**Mean nearest-neighbour distance, elastic constant C44 and Poisson's ratio of crystals with the spinel structure**

Below are the mean nearest-neighbour distance, elastic constant C44 and Poisson's ratio for 9 crystals with the spinel structure. I computed every value with PBEsol in the unnamed code.

| crystal | mean nearest-neighbour distance (Å) | C44 (GPa) | Poisson's ratio |
|---|---|---|---|
| MgCr2Se4 | 2.52 | 33.66 | 0.3508 |
| In2CdS4 | 2.55 | 36.33 | 0.3547 |
| Co2NiTe4 | 2.45 | 38.07 | 0.3206 |
| In2FeS4 | 2.38 | 39.02 | 0.3195 |
| CaIn2O4 | 2.20 | 57.84 | 0.3643 |
| Ga2CuO4 | 1.97 | 72.14 | 0.3846 |
| MgIn2O4 | 2.08 | 72.28 | 0.3152 |
| MgCr2O4 | 1.98 | 96.26 | 0.3271 |
| ZnAl2O4 | 1.92 | 139.38 | 0.2807 |

On the whole the elastic constant C44 falls as the mean nearest-neighbour distance rises, with some exceptions. Compare In2CdS4 and MgCr2Se4. The mean nearest-neighbour distance of In2CdS4 is larger (2.55 Å against 2.52 Å), and still its elastic constant C44 is higher (36.33 GPa against 33.66 GPa).